### Mean nearest-neighbour distance and surface energy of films with (100) faces

The table gives calculated values for 9 films with (100) faces. It shows the mean nearest-neighbour distance and surface energy. We used SevenNet-0+D3(BJ) in SevenNet for all of them.

| crystal | crystal structure | film | mean nearest-neighbour distance (Å) | surface energy (J/m²) |
|---|---|---|---|---|
| LaTaSi2O8(100) | I-4m2 | 3.4 Å | 1.7321 | 0.93 |
| HfSiO4(100) | I-4m2 | 5.6 Å | 1.7714 | 0.81 |
| AlInO3(100) | C2/m | 12.6 Å | 1.8549 | 0.65 |
| Sc4AlN5(100) | C2/m | 4.5 Å | 1.9822 | 3.66 |
| CsLiTeO4(100) | I-4 | 9.1 Å | 2.0162 | 0.39 |
| Sr2ZrTiO6(100) | I4/m | 5.6 Å | 2.0174 | 1.10 |
| HfSnO4(100) | Cmmm | 13.6 Å | 2.0361 | 1.16 |
| ZrHfO4(100) | P2_1 | 15.1 Å | 2.0676 | 1.80 |
| LaTeF(100) | P4/nmm | 4.3 Å | 2.6925 | 0.59 |

Of all the crystals, LaTeF(100) has the largest mean nearest-neighbour distance (2.6925 Å). LaTaSi2O8(100) has the smallest mean nearest-neighbour distance (1.7321 Å). For these crystals, the surface energy does not follow the mean nearest-neighbour distance in any clear way. For mean nearest-neighbour distance, Sc4AlN5(100) and CsLiTeO4(100) are almost equal (1.9822 Å and 2.0162 Å). For surface energy, they are clearly apart (3.66 J/m² and 0.39 J/m²).